Each row of the table is one of 11 crystals of space group R-3m. The Poisson's ratio, minimum direct gap, mean nearest-neighbour distance and elastic constant C33 are given for each. The calculations used PBEsol and were run in VASP 6.6.1.

| crystal | Poisson's ratio | minimum direct gap (eV) | mean nearest-neighbour distance (Å) | C33 (GPa) |
|---|---|---|---|---|
| ZnCN2 | 0.378 | 3.2 | 1.466 | 412.66 |
| B6Bi | 0.185 | 1.1 | 1.818 | 301.27 |
| Mg2Pt3O8 | 0.361 | 1.8 | 2.034 | 222.76 |
| NaTaN2 | 0.213 | 1.9 | 2.200 | 201.84 |
| Sn2SeO3 | 0.264 | 1.6 | 2.208 | 159.13 |
| SrMgSe2 | 0.264 | 2.2 | 2.857 | 94.01 |
| NaCu3O2 | 0.457 | 1.3 | 1.882 | 79.97 |
| Li4IN | 0.239 | 1.9 | 2.150 | 68.71 |
| Ca2AsCl | 0.256 | 1.4 | 2.906 | 49.19 |
| K4CdAs2 | 0.289 | 0.7 | 2.977 | 38.47 |
| K4SeS | 0.287 | 2.2 | 3.204 | 30.12 |

A rough rule holds in this set. A larger mean nearest-neighbour distance tends to come with a lower elastic constant C33. Treat it as a tendency only. Not every pair follows the trend. For NaTaN2 the mean nearest-neighbour distance is 2.200 Å and the elastic constant C33 is 201.84 GPa. For NaCu3O2 they are 1.882 Å and 79.97 GPa. So NaTaN2 has the larger mean nearest-neighbour distance, but its elastic constant C33 is higher.

Compare two groups. Group one: the 3 crystals that contain nitrogen, with a mean elastic constant C33 of 227.74 GPa. Group two: the rest, with 121.86 GPa. Which crystal has the highest elastic constant C33? It is ZnCN2, at 412.66 GPa. The lowest belongs to K4SeS, at 30.12 GPa.